Computed band gaps for crystals of space group Cmcm

Using VASP 6.6.1 and HSE06, we obtained the band gaps of 18 crystals of space group Cmcm, listed in the table that follows. We used structures that had previously been relaxed with PBEsol. Unlike the calculated values, the mean atomic mass comes from the formula rather than from the calculations.

| crystal | mean atomic mass (u) | band gap (eV) |
|---|---|---|
| NaBF4 | 18.3 | 10.332 |
| NdCN2F | 40.7 | 3.358 |
| KH2ClO | 18.5 | 6.600 |
| CuAgSe | 83.5 | 0.763 |
| InSb | 118.3 | 0.000 |
| SiO2 | 20.0 | 7.234 |
| Li4GeO4 | 18.3 | 6.126 |
| NaLiCrO4 | 20.8 | 3.959 |
| Li4SnO4 | 23.4 | 4.448 |
| Si | 28.1 | 1.061 |
| CuH2ClO | 23.4 | 2.855 |
| LaCN2F | 39.6 | 3.886 |
| BiCN2F | 53.6 | 2.407 |
| TlPbI3 | 158.5 | 2.772 |
| Cs2PbO3 | 86.8 | 2.928 |
| Al2O3 | 20.4 | 6.351 |
| Y3TaO7 | 50.9 | 5.032 |
| Rb2PbO3 | 71.0 | 2.791 |

As a rule, though not a strict one, the mean atomic mass decreases as the band gap increases. Compare Cs2PbO3 and Si. Cs2PbO3 has the larger band gap, 2.928 eV against 1.061 eV, yet the mean atomic mass of Cs2PbO3, at 86.8 u, is higher than the 28.1 u of Si.